**Table of mean nearest-neighbour distance, formation energy, density and band gap: crystals of space group I-4m2**

I computed the mean nearest-neighbour distance, formation energy, density and band gap for 9 crystals of space group I-4m2 with PBE, using ABINIT 10.8.3, and collect the results in the following table.

```
crystal    mean nearest-neighbour distance (Å)  formation energy (eV/atom)  density (g/cm³)  band gap (eV)
Hf2TiSiO8                                 1.79                       −3.15            6.654           3.73
TaNbB2O8                                  1.57                       −2.60            6.485           2.91
GaIn2N3                                   2.09                       −0.03            6.480           0.00
HfVO4                                     1.97                       −2.84            6.455           0.00
HfTiGe2O8                                 1.81                       −2.32            6.094           2.79
YSc2InN4                                  2.26                       −1.26            5.691           0.80
GaIn2Sb3                                  2.80                       −0.12            5.351           0.00
Zn3Te2S                                   2.54                       −0.53            5.104           0.96
AlGa2As2N                                 2.27                       −0.18            4.790           0.00
```

The density is highest for Hf2TiSiO8, with 6.654 g/cm³, and lowest for AlGa2As2N, with 4.790 g/cm³. In most cases, the crystal with the higher density has the smaller mean nearest-neighbour distance. The tendency does not hold for GaIn2N3 and HfTiGe2O8: although the density of GaIn2N3 (6.480 g/cm³) is higher than that of HfTiGe2O8 (6.094 g/cm³), the mean nearest-neighbour distance of GaIn2N3 (2.09 Å) is larger than that of HfTiGe2O8 (1.81 Å). The 4 crystals that contain oxygen have a mean density of 6.422 g/cm³. For the others the mean is 5.483 g/cm³.